Computed net spin moment per atom and lattice parameter c: crystals of space group R32 that contain oxygen

In this example we computed the net spin moment per atom and lattice parameter c of 7 crystals of space group R32 that contain oxygen. Every calculation used PBE and was run in the unnamed code.

```
crystal    net moment per atom (μB)   c (Å)
VInO3                         0.399  14.071
BaHfTi2O6                     0.169  13.626
SrZrTi2O6                     0.182  13.322
SrHfTi2O6                     0.159  13.219
HfTi2PbO6                     0.163  13.217
LaTiAl2O6                     0.100  13.088
TiAl2BiO6                     0.100  12.990
```

When we sorted the crystals by lattice parameter c, the net spin moment per atom mostly rose along with it: where the lattice parameter c was larger, the net spin moment per atom was usually larger too. The trend did not hold for every pair. BaHfTi2O6 had the larger lattice parameter c (13.626 Å against 13.322 Å), yet its net spin moment per atom (0.169 μB) was smaller than that of SrZrTi2O6 (0.182 μB).